The maximum atomic spin moment and volume per atom in the following table are calculated values. They were obtained with PBE+U in VASP for 12 crystals that contain cadmium.

```
crystal              max. spin moment of an atom (μB)  volume per atom (Å³)
GdMg2Cd5 (Cmcm)                                   7.0                  23.6
Ba2EuCd3O6 (P6_322)                               6.7                  20.7
Cd4Fe6MoO16 (C2)                                  4.2                  16.9
K2MnCdF6 (P4/mmm)                                 4.7                  16.7
K2CrCdF7 (Imma)                                   2.9                  16.6
K2CdCoF6 (C2)                                     2.8                  15.9
V2CdB2O7 (R-3c)                                   1.9                  14.8
Ca3CrCdO6 (R-3c)                                  2.0                  12.7
V4Cd2O9F2 (Cm)                                    1.1                  12.4
Cd4Co2O7 (Cmce)                                   2.9                  12.4
V3Cd2O8 (C2/m)                                    1.0                  12.4
Cr3Cd2O8 (P-1)                                    2.1                  12.0
```

If you compare the volume per atom and the maximum atomic spin moment column, you will see that a larger volume per atom mostly goes with a larger maximum atomic spin moment. Not every pair fits. Take V2CdB2O7 (volume per atom 14.8 Å³, maximum atomic spin moment 1.9 μB) and Cd4Co2O7 (volume per atom 12.4 Å³, maximum atomic spin moment 2.9 μB): V2CdB2O7 has the larger volume per atom, yet its maximum atomic spin moment is smaller.